**Calculated distance to the site's neighbours and change in volume per atom for point defects in crystals that contain germanium**

For 9 point defects in crystals that contain germanium, the table gives distance to the site's neighbours and change in volume per atom. Everything in it was computed with GFN1-xTB in tblite 0.8.0.

```
crystal,crystal structure,defect,mean distance to neighbours (Å),change in volume (%)
Si3Ge5Sn2,C2,10% C,2.104,-6.77
Si2Ge3Sn7,P3m1,14.3% Ga,2.636,-3.07
Si3Ge3Sn2,P3m1,"As-doped, cell of 32 atoms",2.604,-0.36
Si7Ge,R-3m,"25% As, +0.8% biaxial strain in the (0001) plane",2.650,0.06
Si2Ge,P-3m1,"As-doped, −1.2% biaxial strain in the (0001) plane, cell of 54 atoms",2.475,0.06
Si2GeSn,P3m1,"Bi-doped, cell of 32 atoms",2.697,0.50
SiGe3,Cm,"Sb-doped, cell of 32 atoms",2.653,0.82
SiGe2Sn,I-42d,"Sb-doped, cell of 32 atoms",2.717,0.90
Si2GeSn2,Imm2,25% In,2.754,3.56
```

Of all the crystals listed, Si2GeSn2 with 25% In has the largest change in volume per atom and Si3Ge5Sn2 with 10% C the smallest change in volume per atom: 3.56 % and -6.77 %, respectively. As a rule, a larger change in volume per atom goes along with a larger distance to the site's neighbours in this table, though it doesn't hold for every pair. A case that breaks the pattern is As-doped Si2Ge. Its change in volume per atom is larger than that of Si2Ge3Sn7 with 14.3% Ga (0.06 % vs. -3.07 %), and still its distance to the site's neighbours is smaller, 2.475 Å against 2.636 Å for Si2Ge3Sn7 with 14.3% Ga.